## The minimum direct gap, ionisation energy and electron affinity of films with (001) faces

We report the calculated minimum direct gap, ionisation energy and electron affinity of 16 films with (001) faces. All values come from LDA runs in SIESTA.

```
crystal,crystal structure,film,minimum direct gap (eV),ionisation energy (eV),electron affinity (eV)
SnO2(001),Pbcn,5.3 Å,1.009,7.60,6.619
TaNO(001),P2_1/c,7.6 Å,1.742,7.09,5.357
TiO2(001),Pbcn,4.9 Å,2.435,7.14,4.702
ZrTiO4(001),I4_1/a,7.8 Å,3.206,7.48,4.356
Sn(001),diamond,"9.8 Å, H-capped",0.626,4.87,4.244
Zn3Hg2F10(001),–,"8 Å, Hg at the surface",2.523,6.50,4.029
Si(001),diamond,"8.2 Å, H-capped",1.332,5.20,3.865
Li2TiF6(001),P4_2/mnm,17.8 Å,4.624,8.26,3.644
ZnF2(001),rutile,4.7 Å,4.440,7.74,3.429
Ge(001),diamond,"5.7 Å, H-capped",1.867,5.13,3.267
Sc2AlN3(001),Cmcm,4.3 Å,0.948,3.60,2.652
CaSO4(001),Cmcm,3.5 Å,5.750,6.89,1.709
MgF2(001),rutile,13.8 Å,6.154,7.74,1.586
NaCl(001),rock salt,8.4 Å,5.295,6.63,1.331
MgO(001),rock salt,10.5 Å,4.061,5.37,1.307
SrF2(001),Pnma,7.4 Å,6.978,7.35,0.371
```

SrF2(001) has the largest minimum direct gap in the table at 6.978 eV, while Sn(001) has the smallest at 0.626 eV. Crystals with a larger minimum direct gap tend to have a smaller electron affinity. The trend does not hold for ZrTiO4(001) and Sc2AlN3(001). Although the minimum direct gap of ZrTiO4(001) is larger (3.206 eV versus 0.948 eV), its electron affinity, 4.356 eV, is larger than that of Sc2AlN3(001), 2.652 eV.